## Calculated ionisation energy, electron affinity and band gap for films with (110) faces

Listed here are 8 films with (110) faces together with their ionisation energy, electron affinity and band gap, which were obtained from LDA calculations in SIESTA. Before these calculations, the structures had been relaxed with PBE.

| crystal | crystal structure | film | ionisation energy (eV) | electron affinity (eV) | band gap (eV) |
|---|---|---|---|---|---|
| ScAsO4(110) | I4_1/amd | 9.7 Å | 8.0 | 5.1 | 2.94 |
| Sc2Si2O7(110) | C2/m | 15.4 Å | 7.4 | 3.6 | 3.81 |
| ZnBeO2(110) | I-42d | 9.1 Å | 6.8 | 4.0 | 2.73 |
| GeSe2(110) | I-42d | 12.9 Å | 6.1 | 4.7 | 1.38 |
| GeSn(110) | zinc blende | 4.4 Å, H-capped | 5.0 | 3.6 | 1.44 |
| GaSb(110) | zinc blende | 4.4 Å | 4.9 | 4.0 | 0.96 |
| SiGe2Sn(110) | I-42d | 8.3 Å, H-capped | 4.7 | 3.7 | 0.98 |
| Sc3InN4(110) | P4/mmm | 11.4 Å | 4.1 | 3.3 | 0.81 |

The smallest band gap is found for Sc3InN4(110) (0.81 eV), the largest band gap for Sc2Si2O7(110) (3.81 eV). Moving to entries with a higher ionisation energy, one usually finds that the band gap is larger as well.

This does not hold for ScAsO4(110) compared with Sc2Si2O7(110). With a higher ionisation energy, 8.0 eV versus 7.4 eV, ScAsO4(110) nonetheless has a smaller band gap, 2.94 eV versus 3.81 eV. A mean band gap of 3.16 eV is found for the 3 entries that contain oxygen, while the remaining entries give 1.11 eV.